**Computed net spin moments per atom of crystals that contain iridium**

r2SCAN calculations in VASP 6.6.1 supplied the net spin moments per atom of the 20 crystals that contain iridium in the following table. Geometries were taken from a prior relaxation with PBE. The mean atomic mass is fixed by the composition and is not an outcome of the calculations.

| crystal | structure | net moment per atom (μB) | mean atomic mass (u) |
|---|---|---|---|
| Fe2PdIr | P4/mmm | 0.0 | 103 |
| Ba2CaIrO6 | Fm-3m | 0.0 | 60 |
| Ir3O4 | Fd-3m | 0.0 | 92 |
| IrWO5 | Amm2 | 0.0 | 65 |
| Ta3Ir4MoSi4 | Pm | 0.1 | 127 |
| Mn3IrO | P-4m2 | 0.1 | 75 |
| LiAg3Ir2O6 | C2/m | 0.2 | 68 |
| LiIrF6 | R-3 | 0.2 | 39 |
| Ni2Cu3Ir | P3m1 | 0.3 | 83 |
| MnAuIr2 | Pmm2 | 0.8 | 159 |
| AlCo2Ir | P4/mmm | 0.9 | 84 |
| CoIr | P4/nmm | 1.0 | 126 |
| FeNiIr2 | P4/mmm | 1.1 | 125 |
| Co2AgIr | P3m1 | 1.1 | 104 |
| CoIr | P4mm | 1.1 | 126 |
| Co3Ir2 | Immm | 1.2 | 112 |
| CoIr | R-3m | 1.3 | 126 |
| Co6AgIr | P-6m2 | 1.5 | 82 |
| Mn3Al3Ir2 | P-6m2 | 1.5 | 79 |
| Mn3IrN | Pm-3m | 2.0 | 74 |

Ordering the crystals by mean atomic mass does not bring the net spin moment per atom into any recognisable order.